The table below lists the density, volume per atom and band gap of 15 crystals of space group Cm that contain selenium, calculated with PBEsol in GPAW 26.7.0. The mean atomic mass is not a product of the calculations. It is fixed by the chemical formula.

```
crystal	density (g/cm³)	mean atomic mass (u)	volume per atom (Å³)	band gap (eV)
Mg5PbSe3S3	3.5	55	25.84	1.984
CdCu2SnTeSe3	5.9	90	25.31	0.000
Mg2Cd6Te3Se4S	5.1	91	29.31	0.687
Li2HgSiTeSe3	5.0	76	25.10	0.922
Zr2Hf2SeS7	5.1	70	22.73	0.222
Na4Se5S	3.7	52	23.43	0.551
Ge3Sn2TeSe2S2	5.5	80	24.20	0.302
Mg3ZnSe4	3.7	57	25.18	2.014
Hg4Se3S	7.9	134	28.15	0.000
GaCuHg2Se3S	6.9	100	24.30	0.000
Mg2Sn2Te3Se3	5.6	91	26.81	0.000
Pt2Te3Se	10.2	142	23.04	0.000
Ge4TeSeS2	5.4	70	21.74	0.196
ZnCd4Se5	5.6	91	26.77	0.564
ZnCu2SnSe3S	5.5	73	21.87	0.000
```

The mean band gap is 1.171 eV among the 4 crystals that contain magnesium and 0.251 eV among those that do not. There is a general tendency for the density to be lower in crystals whose band gap is larger. Comparing ZnCd4Se5 with Ge4TeSeS2 gives a counterexample. The band gap is larger for ZnCd4Se5 (0.564 eV against 0.196 eV), while the density is higher (5.6 g/cm³ against 5.4 g/cm³). Another exception concerns Mg2Cd6Te3Se4S and Na4Se5S. Of the two, Mg2Cd6Te3Se4S has the larger band gap, 0.687 eV as opposed to 0.551 eV. Its density, however, is higher than that of Na4Se5S, at 5.1 g/cm³ against 3.7 g/cm³.